## Elastic constant C44 and Young's modulus of crystals that contain osmium

The table lists the elastic constant C44 and Young's modulus of 7 crystals that contain osmium, calculated with SevenNet-l3i5 in SevenNet 0.13.0.

```
crystal     structure  C44 (GPa)  Young's modulus (GPa)
Na2OsSe4        P-62m       11.1                  24.59
K2LiOs2O6         R-3       18.2                  64.60
NbCo3Cu3Os      P-4m2       50.3                 119.00
Os4Si3Ge           R3       52.1                 158.20
LiOsO3           R-3c       93.9                 188.02
OsSi            P2_13       98.8                 162.73
Ni3Os          I4/mmm      144.6                 277.85
```

At 277.85 GPa, Ni3Os showed the highest Young's modulus of the table. Na2OsSe4 showed the lowest Young's modulus, at 24.59 GPa. As a tendency, the elastic constant C44 was higher for crystals with a higher Young's modulus. Against this tendency, the elastic constant C44 of LiOsO3 (93.9 GPa) was lower than that of OsSi (98.8 GPa), even though its Young's modulus was higher (188.02 GPa against 162.73 GPa).